### Calculated degree of spin polarisation near the Fermi level, net spin moment per atom and density of crystals that contain gold

The table lists the degree of spin polarisation near the Fermi level, net spin moment per atom and density of 10 crystals that contain gold, calculated with PBE in VASP 6.6.1. Unlike the other values, the mean atomic mass was not calculated but taken from the formula.

```
crystal             degree of spin polarisation (%)  net moment per atom (μB)  mean atomic mass (u)  density (g/cm³)
NdFeAuSi3 (P-6m2)                                67                       0.6                  80.2            8.071
CoAuC2 (Amm2)                                    52                       0.4                  70.0            8.473
SmGa3Au (I-4m2)                                  81                       1.2                 111.3            8.960
PrAuSn (P6_3/mmc)                                81                       0.7                 152.2            9.698
In2Co2AgAu (P-6m2)                               61                       0.4                 108.7           10.454
Mn2NiAu (P4/mmm)                                 50                       2.1                  91.4           10.472
Ni7Au (P4/mmm)                                   80                       0.5                  76.0           10.684
Fe2CoAu (P4/mmm)                                 68                       1.8                  91.9           11.436
MnAu4 (I4/m)                                     10                       0.8                 168.6           16.195
FeAuIr6 (P4/mmm)                                 29                       0.4                 175.8           19.977
```

A clear connection between the degree of spin polarisation near the Fermi level and the net spin moment per atom is not apparent in these data. For SmGa3Au (81 %) and Ni7Au (80 %), the degree of spin polarisation near the Fermi level is nearly the same, whereas the net spin moment per atom is 1.2 μB for the former and 0.5 μB for the latter.